For 6 crystals that contain selenium, the volume per atom and density were calculated with rVV10+SOC in the unnamed code. The results are listed in the table below. The mean atomic mass is obtained from the formula alone and is not an outcome of the calculations.

| crystal | structure | volume per atom (Å³) | mean atomic mass (u) | density (g/cm³) |
|---|---|---|---|---|
| Mg3ZnHg2Se6 | P3m1 | 27.607 | 84 | 5.08 |
| Ba2HfSe2S2 | I4/mmm | 29.242 | 96 | 5.48 |
| Pb4SeS3 | Pm-3m | 28.042 | 125 | 7.43 |
| Pb2SeS | P4/mmm | 28.795 | 131 | 7.58 |
| Pb4Se3S | Pm-3m | 29.518 | 137 | 7.72 |
| PbSe | rock salt | 30.218 | 143 | 7.86 |

PbSe has the largest volume per atom in the table (30.218 Å³). The smallest volume per atom is found for Mg3ZnHg2Se6 (27.607 Å³). Sorted by volume per atom, the crystals fall roughly into the same order by density. A larger volume per atom usually comes with a higher density. Ba2HfSe2S2 and Pb4SeS3 run against this tendency. Although the volume per atom of Ba2HfSe2S2 is larger, 29.242 Å³ as against 28.042 Å³, its density (5.48 g/cm³) is lower than that of Pb4SeS3 (7.43 g/cm³). For a crystal, the density is the ratio of mean atomic mass to volume per atom. Expressed in u and Å³, this ratio times 1.6605 gives the density in g/cm³.